For 18 point defects in crystals that contain aluminium the table gives distance to the site's neighbours, change in volume per atom and maximum gap near the Fermi level. The numbers were calculated with PBEsol, run in VASP.

```
crystal       crystal structure                                                                defect  mean distance to neighbours (Å)  change in volume (%)  max. gap near the Fermi level (eV)
AlP                 zinc blende                                                              12.5% Br                             2.95                  3.70                               0.584
NbAlPb2O6                P4/mmm                                                               8.33% F                             2.10                  0.55                               1.425
Al5GaN6                      R3                                                               16.7% C                             1.97                  3.01                               2.732
Al3InO6                      R3                                            Er-doped, cell of 40 atoms                             2.24                  0.37                               2.031
Zn3AlInO6                   R3m                                                              4.17% Cl                             2.35                  3.00                               1.214
Ba2TaAlO6                P4/mmm                                            Ge-doped, cell of 40 atoms                             1.96                 -0.08                               1.339
GaAl3N4                      Pm                                            Sc-doped, cell of 32 atoms                             2.04                  2.04                               3.399
Al4Ga2Sb3As3                 Cm                                                              16.7% Se                             2.57                 -1.28                               0.362
AlGaO3                     P2_1                                                               8.33% N                             1.89                  1.75                               2.360
InAlSb2                   P-4m2                      25% Cd, −2.25% biaxial strain in the (001) plane                             2.75                  0.27                               0.364
Al6SbAs4P                  C222                                                              6.25% Te                             2.69                  0.78                               1.035
AlF3                  ReO3 type                                                              11.1% Zn                             1.93                  2.68                               7.089
ScAlO3                      R32                                                              12.5% Mg                             2.09                  1.23                               4.295
Ga3AlN4                    P3m1                                            Mg-doped, cell of 32 atoms                             2.03                  1.30                               2.292
Al2AsP                      R3m  Zn-doped, +4.5% biaxial strain in the (0001) plane, cell of 28 atoms                             2.47                 -0.72                               1.009
Al3InSb4                  P-43m                                                              6.25% Ge                             2.51                 -1.43                               0.803
AlGa2N3                    Immm                                                               16.7% C                             2.10                  2.18                               0.274
ScAlIn2N4                    Pm                                                                 25% O                             2.15                  1.74                               0.390
```

AlP with 12.5% Br has the largest distance to the site's neighbours in the table, 2.95 Å, while AlGaO3 with 8.33% N has the smallest, 1.89 Å. Maximum gap near the Fermi level and distance to the site's neighbours roughly move against each other: where the maximum gap near the Fermi level is larger, the distance to the site's neighbours is mostly smaller. Take Al6SbAs4P with 6.25% Te and AlGa2N3 with 16.7% C: the maximum gap near the Fermi level is larger for Al6SbAs4P with 6.25% Te (1.035 eV against 0.274 eV), but the distance to the site's neighbours is larger (2.69 Å against 2.10 Å). Split the table: the 3 crystals that contain phosphorus average 2.70 Å in distance to the site's neighbours, the remaining ones 2.18 Å.